Table of density and formation energy for crystals that contain molybdenum

This table gives calculated density and formation energy for 11 crystals that contain molybdenum. The method is PBEsol, and the program is the unnamed code. The column of mean atomic masses is derived from the formulas rather than computed.

| crystal | structure | density (g/cm³) | mean atomic mass (u) | formation energy (eV/atom) |
|---|---|---|---|---|
| MoSb | WC type | 9.4 | 108.86 | 0.212 |
| Co2NiMo2 | I4/mmm | 9.9 | 73.69 | 0.114 |
| WMo | P2_1/m | 15.0 | 139.90 | -0.007 |
| Nb3Mo | Cmcm | 9.2 | 93.67 | -0.060 |
| Rh3Mo | Cu3Au type | 12.1 | 101.17 | -0.208 |
| Pt2Mo | I4/mmm | 17.7 | 162.04 | -0.231 |
| WMo4C5 | Amm2 | 10.2 | 62.77 | -0.232 |
| VMo4Si2Ge | I4/mcm | 8.3 | 70.44 | -0.420 |
| TaWMoN3 | P-6m2 | 13.6 | 83.79 | -0.687 |
| MoPbO5 | Amm2 | 6.0 | 54.73 | -1.361 |
| HfTiMo2O8 | P2/m | 6.7 | 45.52 | -2.507 |

MoSb has the highest formation energy in the table, 0.212 eV/atom, and HfTiMo2O8 has the lowest, at -2.507 eV/atom. There is a tendency for the mean atomic mass to be higher in crystals whose formation energy is higher. Co2NiMo2 and Pt2Mo go against the tendency. With 0.114 eV/atom against -0.231 eV/atom, the formation energy of Co2NiMo2 is higher, while its mean atomic mass, 73.69 u, is lower than that of Pt2Mo, 162.04 u. The trend also fails for WMo4C5 relative to TaWMoN3. Although its formation energy is higher (-0.232 eV/atom versus -0.687 eV/atom), WMo4C5 has a mean atomic mass of 62.77 u, which is lower than the 83.79 u of TaWMoN3. The formation energy hardly separates Pt2Mo from WMo4C5 (-0.231 eV/atom against -0.232 eV/atom). Their mean atomic masses, 162.04 u and 62.77 u, differ clearly.